Results for crystals of space group P4/mmm: density of states near the Fermi level, mean nearest-neighbour distance and formation energy

We calculated the density of states near the Fermi level, mean nearest-neighbour distance and formation energy of 11 crystals of space group P4/mmm with r2SCAN, using VASP. The results are collected in the table. One column, the mean atomic mass, comes from the formula rather than from the calculations.

<table>
<tr><th>crystal</th><th>DOS within 0.2 eV of the Fermi level (states/eV per atom)</th><th>mean atomic mass (u)</th><th>mean nearest-neighbour distance (Å)</th><th>formation energy (eV/atom)</th></tr>
<tr><td>LaYTi2O6</td><td>0.4</td><td>41.95</td><td>2.1004</td><td>-3.410</td></tr>
<tr><td>BaTaAsO2</td><td>0.2</td><td>85.04</td><td>2.3645</td><td>-2.052</td></tr>
<tr><td>HfRuPb2O6</td><td>0.2</td><td>79.00</td><td>2.1643</td><td>-1.974</td></tr>
<tr><td>ZrRuPb2O6</td><td>0.2</td><td>70.27</td><td>2.1690</td><td>-1.915</td></tr>
<tr><td>NaBiTe2</td><td>0.2</td><td>121.79</td><td>3.1064</td><td>-0.521</td></tr>
<tr><td>LuAl2InAs4</td><td>0.3</td><td>80.43</td><td>2.7420</td><td>-0.494</td></tr>
<tr><td>Zn2Sn2TeSe3</td><td>0.2</td><td>91.59</td><td>2.8671</td><td>-0.330</td></tr>
<tr><td>Ta6PtRh</td><td>0.8</td><td>172.96</td><td>2.7666</td><td>-0.181</td></tr>
<tr><td>Al5Cu</td><td>0.4</td><td>33.08</td><td>2.6930</td><td>-0.059</td></tr>
<tr><td>InTl2Bi3</td><td>0.4</td><td>191.75</td><td>3.3249</td><td>0.070</td></tr>
<tr><td>Cd7Ge</td><td>0.4</td><td>107.44</td><td>3.1136</td><td>0.098</td></tr>
</table>

In most cases, the crystals with a higher mean atomic mass are also those with a larger mean nearest-neighbour distance. Compare HfRuPb2O6 with Al5Cu. The mean atomic mass of HfRuPb2O6 is higher (79.00 u against 33.08 u), while its mean nearest-neighbour distance is smaller (2.1643 Å against 2.6930 Å), contrary to the tendency. Another such case is Ta6PtRh compared with Cd7Ge. The mean atomic mass of Ta6PtRh, 172.96 u, is higher than the 107.44 u found for Cd7Ge, yet the mean nearest-neighbour distance of Ta6PtRh (2.7666 Å) is smaller than that of Cd7Ge (3.1136 Å). The mean atomic mass hardly differs between HfRuPb2O6 (79.00 u) and LuAl2InAs4 (80.43 u), while the mean nearest-neighbour distance does: 2.1643 Å for HfRuPb2O6, 2.7420 Å for LuAl2InAs4.